Calculations with r2SCAN+rVV10 in VASP 6.6.1 give the energy above the bulk, mean nearest-neighbour distance and minimum direct gap of 10 sheets that contain iodine, collected in the table.

| crystal | form | energy above the bulk (J/m²) | mean nearest-neighbour distance (Å) | minimum direct gap (eV) |
|---|---|---|---|---|
| PbIF | 2 layers | 0.25 | 2.8171 | 2.5 |
| PbI2 | 2 layers | 0.18 | 3.2336 | 2.9 |
| GeI2 | 3 layers | 0.22 | 3.0035 | 2.4 |
| BiTeI | 3 layers | 0.26 | 3.1176 | 1.2 |
| CdI2 | single layer | 0.19 | 3.0015 | 3.1 |
| Mg3ICl5 | 2 layers | 0.15 | 2.5370 | 5.6 |
| ZrI2 | 2 layers | 0.24 | 2.9376 | 0.5 |
| TlI | 3 layers | 0.37 | 3.3025 | 2.6 |
| ZrIN | 2 layers | 0.27 | 2.4563 | 2.2 |
| PbIBr | single layer | 0.17 | 3.1041 | 3.5 |

The energy above the bulk spans from 0.15 J/m² for Mg3ICl5 to 0.37 J/m² for TlI. A larger minimum direct gap mostly goes with a lower energy above the bulk. Compared with ZrI2, TlI has a larger minimum direct gap, 2.6 eV against 0.5 eV, and nevertheless a higher energy above the bulk, 0.37 J/m² against 0.24 J/m².